The workflow computed distance to the site's neighbours and change in volume per atom for 10 point defects in crystals that contain silicon. It used PET-OMat-S as the method and UPET as the program. The results are collected in the following table.

| crystal | crystal structure | defect | mean distance to neighbours (Å) | change in volume (%) |
|---|---|---|---|---|
| Mg4SiGe | R-3m | 6.25% Li, +1.6% biaxial strain in the (0001) plane | 2.7915 | -0.2 |
| TiNiSi2 | Pmmm | Zn-doped, cell of 32 atoms | 2.7076 | 1.6 |
| WMoSi2Ge2 | P4mm | 6.25% Ga | 2.6889 | 0.0 |
| Si5Ge | P3m1 | 10% In | 2.6178 | 4.9 |
| CoSi2 | fluorite | Ti-doped, cell of 24 atoms | 2.5571 | 4.0 |
| Si7C | P-43m | As-doped, cell of 32 atoms | 2.4932 | 4.0 |
| Si | C2/m | 3.12% Al | 2.4516 | 1.1 |
| TaSiC2 | P3m1 | P-doped, cell of 36 atoms | 2.3675 | 2.1 |
| SiC | Imm2 | 6.25% N, +2.25% biaxial strain in the (110) plane | 1.9449 | -0.4 |
| MgZnSiO4 | Imma | B-doped, cell of 56 atoms | 1.8714 | 0.4 |

For Mg4SiGe with 6.25% Li, the distance to the site's neighbours is 2.7915 Å. No other crystal in the table reaches this value. At the other end, B-doped MgZnSiO4 has the smallest distance to the site's neighbours, 1.8714 Å. In this table, the distance to the site's neighbours and the change in volume per atom show no clear relation. Averaged over the 3 crystals that contain germanium, the distance to the site's neighbours is 2.6994 Å. Averaged over the others, it is 2.3419 Å.